The values in the following table, the effective electron mass and band gap of 15 crystals that contain magnesium, were obtained from PBEsol+U calculations in VASP. The calculations use crystal structures that had already been relaxed with another method, PBEsol. The column with the mean atomic mass comes from the formula of each crystal, not from the calculations. The calculations treat all candidates alike, but they do not show whether each can be made, and some of these crystals are purely hypothetical.

| crystal | mean atomic mass (u) | electron mass (mₑ) | band gap (eV) |
|---|---|---|---|
| MgZnHgTe3 (Imm2) | 112.2 | 0.07 | 0.735 |
| MgZnCd2Te4 (I-4) | 103.1 | 0.10 | 1.258 |
| MgZnCd2Te2Se2 (P1) | 91.0 | 0.10 | 1.121 |
| MgZnCd2Se4 (I-4) | 78.8 | 0.11 | 1.231 |
| MgCd3SeS3 (R3m) | 67.1 | 0.14 | 1.349 |
| Mg3Zn2CdSe3S3 (P31m) | 54.1 | 0.16 | 1.923 |
| MgZn2CdSn2O8 (C2/m) | 45.2 | 0.18 | 0.550 |
| MgZn2CdS4 (P3m1) | 49.5 | 0.19 | 1.764 |
| Mg3Zn2CdO6 (Cm) | 34.3 | 0.27 | 1.662 |
| MgCoO2 (Pmn2_1) | 28.8 | 0.30 | 1.203 |
| MgAl2Se4 (spinel) | 56.3 | 0.36 | 1.694 |
| MgZnAl4Se8 (F-43m) | 59.2 | 0.42 | 1.668 |
| Mg3FeF8 (Cmmm) | 23.4 | 0.52 | 3.601 |
| MgTiO3 (Imma) | 24.0 | 0.94 | 2.530 |
| MgTi2NiO6 (R3) | 27.5 | 2.39 | 3.264 |

On the whole, the mean atomic mass is lower where the effective electron mass is larger, although the rule is not strict. One exception is MgZnAl4Se8, which has a larger effective electron mass than MgZn2CdSn2O8 (0.42 mₑ against 0.18 mₑ) but a higher mean atomic mass (59.2 u against 45.2 u). The comparison of MgAl2Se4 and MgZn2CdS4 gives one more exception, because MgAl2Se4 has the larger effective electron mass (0.36 mₑ against 0.19 mₑ) and still a mean atomic mass that is higher, namely 56.3 u for MgAl2Se4 compared with 49.5 u for MgZn2CdS4. The effective electron mass ranges from 0.07 mₑ for MgZnHgTe3 up to 2.39 mₑ for MgTi2NiO6.